This table holds the mean nearest-neighbour distance and work function of 10 films with (001) faces. All values were computed in Quantum ESPRESSO at the PBEsol level.

<table>
<tr><th>crystal</th><th>crystal structure</th><th>film</th><th>mean nearest-neighbour distance (Å)</th><th>work function (eV)</th></tr>
<tr><td>ZrB12(001)</td><td>Fm-3m</td><td>11.1 Å</td><td>1.74</td><td>5.31</td></tr>
<tr><td>Co2MoB4(001)</td><td>–</td><td>12 Å, Co at the surface</td><td>1.92</td><td>5.15</td></tr>
<tr><td>SiP2(001)</td><td>Pa-3</td><td>8.5 Å</td><td>2.21</td><td>4.98</td></tr>
<tr><td>Co(001)</td><td>fcc</td><td>10.4 Å</td><td>2.42</td><td>4.80</td></tr>
<tr><td>GaBi(001)</td><td>P4/nmm</td><td>4.7 Å</td><td>2.91</td><td>4.75</td></tr>
<tr><td>W2MoSi6(001)</td><td>Fmmm</td><td>20.4 Å</td><td>2.55</td><td>4.37</td></tr>
<tr><td>PtSn4(001)</td><td>Ccce</td><td>6.4 Å</td><td>2.64</td><td>4.26</td></tr>
<tr><td>Nb2Mo3(001)</td><td>–</td><td>8 Å, Nb at the surface</td><td>2.69</td><td>3.93</td></tr>
<tr><td>ScS(001)</td><td>rock salt</td><td>12.9 Å</td><td>2.52</td><td>2.91</td></tr>
<tr><td>CaZnAg(001)</td><td>C2/m</td><td>5.3 Å</td><td>2.69</td><td>2.84</td></tr>
</table>

The work function is largest for ZrB12(001) (5.31 eV) and smallest for CaZnAg(001) (2.84 eV). Sorting by work function roughly sorts by mean nearest-neighbour distance as well, but in the opposite direction. This does not hold for GaBi(001) against ScS(001). With 4.75 eV its work function is larger than the 2.91 eV of ScS(001), but its mean nearest-neighbour distance is larger: 2.91 Å compared with 2.52 Å. For Co(001) the work function is 4.80 eV and the mean nearest-neighbour distance 2.42 Å. For GaBi(001) the work function is about the same, 4.75 eV, but the mean nearest-neighbour distance is 2.91 Å.